For 18 crystals that contain zinc, I calculated the band gap and density with PBE+D3 as implemented in SIESTA. The results are collected in the following table. The column with the mean atomic mass is determined by the formula of each crystal rather than by the calculations.

```
crystal     structure  mean atomic mass (u)  band gap (eV)  density (g/cm³)
ZnAl2O4        spinel                 26.19            4.0             4.50
Zn3CdF8         Pm-3m                 38.38            3.2             5.56
MgZnS2          P-4m2                 38.45            2.8             3.02
ZnS               R3m                 48.72            2.4             4.07
MgZnO2           Cmmm                 30.42            2.0             3.97
Zn7Se2S5        I-4m2                 55.42            1.9             4.40
MgZn4Se5          R3m                 68.07            1.5             4.73
ZnCd3S4         P-43m                 66.36            1.5             4.71
Zn2SiSnN4          Pc                 41.70            1.3             5.70
ZnTe         wurtzite                 96.49            1.3             5.46
ZnCdSe2        Pmc2_1                 83.93            1.1             5.50
ZnGeP2         Pna2_1                 49.99            1.0             4.06
Zn3CdP8          C222                 46.36            0.7             3.94
ZnCd3P8          C222                 54.20            0.7             4.20
ZnGeAsP    I2_12_12_1                 60.98            0.6             4.63
Zn3In2S6         P3m1                 56.19            0.2             4.35
ZnHg4S5           R3m                102.80            0.0             6.91
ZnHg4Se5        I-4m2                126.26            0.0             7.31
```

For Zn7Se2S5 and Zn3In2S6 I obtain nearly equal mean atomic masses (55.42 u and 56.19 u) but distinctly different band gaps, namely 1.9 eV and 0.2 eV. The mean atomic mass and the band gap mostly move in opposite directions in this table: a higher mean atomic mass usually goes with a smaller band gap. This does not hold for MgZn4Se5 and Zn3CdP8. Although the mean atomic mass of MgZn4Se5 is higher (68.07 u compared with 46.36 u), its band gap of 1.5 eV is larger than the 0.7 eV of Zn3CdP8. A similar departure occurs for ZnTe relative to Zn3In2S6: the mean atomic mass is higher for ZnTe (96.49 u versus 56.19 u), but the band gap is larger for ZnTe (1.3 eV versus 0.2 eV).

Measured band gaps are usually larger than those obtained with PBE+D3.